**Table of surface energy and minimum direct gap for films with (11-20) faces**

This table contains calculated surface energy and minimum direct gap for 14 films with (11-20) faces. Method: LDA. Program: CP2K.

```
crystal           crystal structure    film  surface energy (J/m²)  minimum direct gap (eV)
GaTlAsP(11-20)                  R3m   8.3 Å                   0.63                      0.8
CuCl(11-20)                wurtzite   3.7 Å                   0.25                      1.8
MgZn2CdO4(11-20)               P3m1   8.2 Å                   1.16                      1.3
Al2PN(11-20)                   P3m1   6.9 Å                   0.57                      1.6
Cd2TeSe(11-20)                 P3m1   6.7 Å                   0.34                      1.7
Ga2AsP(11-20)                   R3m   5.9 Å                   0.93                      0.5
AgBr(11-20)                wurtzite   4.4 Å                   0.22                      2.0
AlInAs2(11-20)                 P3m1   8.3 Å                   0.65                      1.5
SnPbTeS(11-20)                  R3m   8.6 Å                   0.37                      0.9
LaCuO2(11-20)                  R-3m   5.8 Å                   1.00                      1.6
GaAlN2(11-20)                  P3m1   6.3 Å                   2.28                      2.3
NaYAsBr(11-20)                  R3m  16.5 Å                   0.85                      1.5
KScO2(11-20)                   R-3m   9.6 Å                   1.28                      2.8
CsICl2(11-20)                  R-3m   9.0 Å                   0.17                      2.0
```

No clear relation between minimum direct gap and surface energy is seen in this table. Splitting the table into the 3 crystals that contain phosphorus and the rest gives a mean minimum direct gap of 1.0 eV for the first group and 1.8 eV for the second.